Mean nearest-neighbour distance and band gap of films that contain selenium

The table holds calculated mean nearest-neighbour distance and band gap. It covers 10 films that contain selenium. The calculations used AM05 in SIESTA.

| crystal | crystal structure | film | mean nearest-neighbour distance (Å) | band gap (eV) |
|---|---|---|---|---|
| Na4SeS(101) | P4/mmm | 11.5 Å | 2.86 | 2.424 |
| Cd3TeSeS(010) | Cm | 4.3 Å | 2.55 | 2.274 |
| NaBiSeS(11-20) | R3m | 4.1 Å | 2.64 | 2.152 |
| MgZnSe2(10-10) | P6_3mc | 10.8 Å | 2.47 | 1.864 |
| Cd2SeS(100) | Pmn2_1 | 6.4 Å | 2.52 | 1.846 |
| CdHgTeSe(11-20) | R3m | 4.5 Å | 2.65 | 1.804 |
| MgCd2HgSe4(010) | Cm | 10.7 Å | 2.61 | 1.440 |
| Zn3SeO2(10-10) | – | 8 Å, Se at the surface | 2.03 | 0.000 |
| Ti3Nb3Se2O10(100) | – | 10 Å, Se at the surface | 2.03 | 0.000 |
| Cu3SeO2(101) | – | 8 Å, Se at the surface | 1.98 | 0.000 |

As a rule, the band gap is larger where the mean nearest-neighbour distance is larger. The rule is not strict. Not every pair fits. For CdHgTeSe(11-20) the mean nearest-neighbour distance is 2.65 Å and the band gap is 1.804 eV. For Cd3TeSeS(010) they are 2.55 Å and 2.274 eV. The band gap of CdHgTeSe(11-20) is smaller, although its mean nearest-neighbour distance is larger. MgCd2HgSe4(010) and MgZnSe2(10-10) form a further exception. With 2.61 Å, MgCd2HgSe4(010) has a larger mean nearest-neighbour distance than MgZnSe2(10-10) with 2.47 Å. But the band gap of MgCd2HgSe4(010) is smaller: 1.440 eV for MgCd2HgSe4(010), 1.864 eV for MgZnSe2(10-10). Of the crystals listed, 3 contain oxygen. Mean band gap: 0.000 eV. Mean for the remainder: 1.972 eV.